Crystals that contain boron compared by density and basal-plane phonon-limited hole mobility at 300 K

Here we compare density and basal-plane phonon-limited hole mobility at 300 K for 13 crystals that contain boron. The values come from calculations with PBEsol, run in Quantum ESPRESSO. For the mobility, the bands were fitted to HSE06 in VASP, and the electron–phonon couplings come from a GGA in Quantum ESPRESSO.

```
crystal,structure,density (g/cm³),basal-plane phonon-limited hole mobility at 300 K (cm²/(V s))
B2PN,I-42d,3.25,108.0
GaBP2,P3m1,3.80,754.9
InBSbP,P3m1,5.40,871.6
B2PN,P-4m2,3.21,263.2
AlB2As3,I-4m2,4.60,1639.2
GaBP2,P-4m2,3.83,589.2
AlB3N4,P-4m2,3.47,56.4
B3SbAs2,P3m1,5.61,3680.0
BPS4,I-4,2.54,163.3
AlBP2,P-4m2,2.64,406.4
AlBAs2,P-4m2,4.32,872.3
AlB2N3,I-4m2,3.45,87.6
AlB2PN2,P3m1,3.13,123.0
```

At the top of the range is B3SbAs2, with the highest basal-plane phonon-limited hole mobility at 300 K: 3680.0 cm²/(V s). At the bottom is AlB3N4, with 56.4 cm²/(V s). In most cases, the density is higher when the basal-plane phonon-limited hole mobility at 300 K is higher. This is a tendency, not a law. Take AlBP2 and AlB3N4. AlBP2 has the higher basal-plane phonon-limited hole mobility at 300 K, 406.4 cm²/(V s) against 56.4 cm²/(V s). But its density is lower, 2.64 g/cm³ against 3.47 g/cm³.